This table holds maximum shift of a host atom and outward shift of the neighbours for 15 point defects in crystals that contain tellurium, each obtained from PBE calculations run in Quantum ESPRESSO.

| crystal | crystal structure | defect | max. shift of a host atom (Å) | mean outward shift of neighbours (Å) |
|---|---|---|---|---|
| ZnCd4TeSe4 | R3m | Cd vacancy (site 1 of 4), cell of 29 atoms | 0.41 | -0.344 |
| PtTeSe | P3m1 | Pt-on-Te antisite, cell of 27 atoms | 0.43 | -0.197 |
| Cd8TeSe7 | Cm | Cd vacancy (site 3 of 8), cell of 31 atoms | 0.41 | -0.188 |
| Cd3TeSeS | P3m1 | Cd vacancy (next to 3 Se and 1 Te), cell of 23 atoms | 0.28 | -0.183 |
| ZnTe | wurtzite | Zn vacancy, cell of 35 atoms | 0.21 | -0.150 |
| Zn2TeSe | P3m1 | Zn vacancy (next to 3 Se and 1 Te), cell of 35 atoms | 0.25 | -0.078 |
| Pd2TeSe3 | P2_1 | Pd vacancy (next to 4 Se), cell of 23 atoms | 0.36 | -0.051 |
| PtTe | R-3m | Te vacancy, −1% biaxial strain in the (0001) plane, cell of 27 atoms | 0.15 | -0.048 |
| Cd3Hg3Te4Se2 | P3m1 | Hg vacancy (site 2 of 3), cell of 35 atoms | 0.18 | -0.040 |
| Ge2Sb2Te5 | Cm | Sb-on-Te antisite (site 2 of 5), cell of 36 atoms | 0.09 | -0.038 |
| ZnCdTeSe | R3m | Zn-on-Te antisite, cell of 28 atoms | 0.19 | -0.022 |
| PdTe2 | Pa-3 | Pd vacancy, cell of 23 atoms | 0.07 | -0.012 |
| CaPbTe2 | P4/mmm | Pb-on-Ca antisite, cell of 32 atoms | 0.04 | 0.042 |
| Cr2TeSe | P-3m1 | Te vacancy, cell of 31 atoms | 0.16 | 0.062 |
| CdHgTeSe | R3m | Te-on-Se antisite, cell of 28 atoms | 0.17 | 0.127 |

As a rule, the entries with larger maximum shifts of a host atom show smaller outward shifts of the neighbours. The trend breaks for the Zn-on-Te antisite in ZnCdTeSe and the Te vacancy in PtTe. Although the maximum shift of a host atom of the Zn-on-Te antisite in ZnCdTeSe is larger, at 0.19 Å against 0.15 Å, its outward shift of the neighbours of -0.022 Å is larger than the -0.048 Å of the Te vacancy in PtTe. The 10 crystals that contain selenium have a mean maximum shift of a host atom of 0.28 Å, the others one of 0.11 Å. The Pt-on-Te antisite in PtTeSe has the largest maximum shift of a host atom in the table, 0.43 Å, and the Pb-on-Ca antisite in CaPbTe2 the smallest, 0.04 Å.